For 9 point defects in crystals that contain tantalum, the following table gives the distance to the site's neighbours, density of states near the Fermi level and substitution energy as calculated with PBEsol in Quantum ESPRESSO.

```
crystal	crystal structure	defect	mean distance to neighbours (Å)	DOS within 0.4 eV of the Fermi level (states/eV per atom)	substitution energy (eV)
TaCd3	P4/mmm	Ti-doped, +0.5% biaxial strain in the (001) plane, cell of 32 atoms	2.9803	0.440	-1.091
Ta	bcc	Au-doped, cell of 32 atoms	2.8637	1.132	-0.385
TaNbCr4	F-43m	Ti-doped, cell of 24 atoms	2.8614	0.906	-0.135
TaNbAl6	P4/mmm	W-doped, cell of 32 atoms	2.7981	0.183	1.245
TaNi5	F-43m	Fe-doped, cell of 24 atoms	2.7316	0.931	0.558
TaCo2Ru	P4/mmm	Ni-doped, cell of 32 atoms	2.5769	1.015	-0.256
TaB2	P6/mmm	Pb-doped, cell of 24 atoms	2.5574	0.349	8.239
Hf2TaNbN4	P-6m2	Sn-doped, cell of 32 atoms	2.3867	0.334	5.348
Ba2TiTaO6	P4/mmm	F-doped, cell of 30 atoms	2.1985	0.250	0.035
```

In most cases, a crystal with a higher substitution energy has a smaller distance to the site's neighbours. Compared with Ni-doped TaCo2Ru, W-doped TaNbAl6 has a higher substitution energy, 1.245 eV against -0.256 eV, but a distance to the site's neighbours that is larger, 2.7981 Å against 2.5769 Å. Pb-doped TaB2 has the highest substitution energy in the table, 8.239 eV, and Ti-doped TaCd3 has the lowest, -1.091 eV.

Only neutral defects appear, and the reference for exchanged atoms is the pure elements.